Calculated values of Young's modulus, Poisson's ratio and band gap for 7 crystals of space group P2_1/m follow. Method: r2SCAN+rVV10. Program: unnamed code.

```
crystal	Young's modulus (GPa)	Poisson's ratio	band gap (eV)
MoO3	117	0.18	2.3
Ge2Te	54	0.26	0.0
Y2Si2O7	161	0.27	5.9
SrSeO3	85	0.27	4.2
Sn2Te	39	0.28	0.0
GeSnTe	38	0.32	0.0
PbSeO3	59	0.32	3.5
```

Where the band gap is larger, the Young's modulus is usually higher too. SrSeO3 runs against this: its band gap is larger than that of MoO3 (4.2 eV against 2.3 eV), yet its Young's modulus is lower (85 GPa against 117 GPa). The 3 crystals that contain tellurium have a mean band gap of 0.0 eV, the others one of 4.0 eV.